Calculated minimum direct gap and mean nearest-neighbour distance for crystals that contain oxygen

We calculated minimum direct gap and mean nearest-neighbour distance for 12 crystals that contain oxygen with revPBE+D3(BJ) in Quantum ESPRESSO, and the results are collected in the table below. Mean atomic mass is listed for reference only. It comes from the formula, not from the calculations.

```
crystal  structure  minimum direct gap (eV)  mean nearest-neighbour distance (Å)  mean atomic mass (u)
SiO2        P3_121                     6.41                                1.620                  20.0
SiO2        rutile                     5.63                                1.762                  20.0
MgO      rock salt                     5.01                                2.098                  20.2
CaO      rock salt                     4.11                                2.390                  28.0
SiGeO4        Cmmm                     3.10                                1.810                  27.5
MgGeO3        P4mm                     2.61                                1.867                  29.0
BaO      rock salt                     2.18                                2.779                  76.7
GeO2        rutile                     1.55                                1.894                  34.9
KBiO2         P4mm                     1.09                                2.339                  70.0
InAgO2        R-3m                     1.06                                2.117                  63.7
NaTlO2        R-3m                     0.87                                2.357                  64.8
InCuO2        R-3m                     0.80                                1.930                  52.6
```

Sorting by mean atomic mass mostly sorts by mean nearest-neighbour distance as well: crystals with a higher mean atomic mass generally show a larger mean nearest-neighbour distance. The trend breaks for MgGeO3 and MgO. With 29.0 u against 20.2 u, the mean atomic mass of MgGeO3 is higher, while its mean nearest-neighbour distance of 1.867 Å is smaller than the 2.098 Å of MgO. Likewise, InAgO2 has a higher mean atomic mass than CaO (63.7 u against 28.0 u), but a mean nearest-neighbour distance that is smaller (2.117 Å against 2.390 Å). For mean nearest-neighbour distance, the range runs from 1.620 Å for SiO2 (P3_121) up to 2.779 Å for BaO. Look at SiO2 (P3_121) and MgO: with mean atomic mass at 20.0 u and 20.2 u they are close, yet the mean nearest-neighbour distance is 1.620 Å for one and 2.098 Å for the other.